Point defects in crystals that contain palladium: maximum shift of a host atom, outward shift of the neighbours and defect formation energy

This section reports calculated maximum shift of a host atom, outward shift of the neighbours and defect formation energy for 17 point defects in crystals that contain palladium. All values come from PET-OMAD-S calculations carried out in UPET.

```
crystal,crystal structure,defect,max. shift of a host atom (Å),mean outward shift of neighbours (Å),defect formation energy (eV)
BaSrPd4As4,C2/m,"As vacancy (site 1 of 2), cell of 29 atoms",0.517,0.370,1.725
Pd3Bi2S2,R-3m,"Bi-on-Pd antisite, cell of 28 atoms",0.386,0.334,1.799
Ag2PdO2,Immm,"Ag-on-Pd antisite, cell of 35 atoms",0.344,0.309,0.529
PdPtSi2,Pmc2_1,"Pd-on-Si antisite (next to 4 Pd, 2 Pt and 2 Si), cell of 32 atoms",0.288,0.069,0.624
LiPd2Ge,Heusler,"Ge-on-Pd antisite, cell of 32 atoms",0.076,0.041,1.456
TiPdSi2,Pmn2_1,"Ti-on-Si antisite (next to 4 Pd, 4 Si and 3 Ti), cell of 32 atoms",0.311,0.034,-0.268
Pd3Sn,Cu3Au type,"Sn-on-Pd antisite, cell of 32 atoms",0.165,0.031,3.022
ZnAl4Pd,R-3m,"Zn-on-Pd antisite, cell of 24 atoms",0.030,0.029,1.916
HgPd2Sb,Heusler,"Pd-on-Hg antisite, cell of 32 atoms",0.113,0.025,-0.337
PdPt,P4/mmm,"Pt-on-Pd antisite, −0.75% biaxial strain in the (001) plane, cell of 32 atoms",0.014,0.000,-0.076
LaYZn5Pd5,P3m1,"Zn-on-Pd antisite (next to 3 La, 3 Pd and 6 Zn), cell of 36 atoms",0.054,-0.005,0.662
CuPd7,Fm-3m,"Cu vacancy, cell of 31 atoms",0.013,-0.013,1.256
CaPd2P2,I4/mmm,"Pd vacancy, cell of 24 atoms",0.059,-0.033,1.020
Pd,fcc,"Pd vacancy, cell of 26 atoms",0.038,-0.038,1.469
InAuPd3Sn,P3m1,"In vacancy, cell of 35 atoms",0.486,-0.044,1.744
SrPd2,cubic Laves,"Sr vacancy, cell of 23 atoms",0.456,-0.055,2.181
PdF3,R-3c,"F vacancy, cell of 31 atoms",0.205,-0.076,0.886
```

The defect formation energy ranges from -0.337 eV for the Pd-on-Hg antisite in HgPd2Sb up to 3.022 eV for the Sn-on-Pd antisite in Pd3Sn. In this table the maximum shift of a host atom and the defect formation energy vary without any obvious connection to one another.

All defects are taken as neutral, with energies referred to exchange of atoms with the pure elements.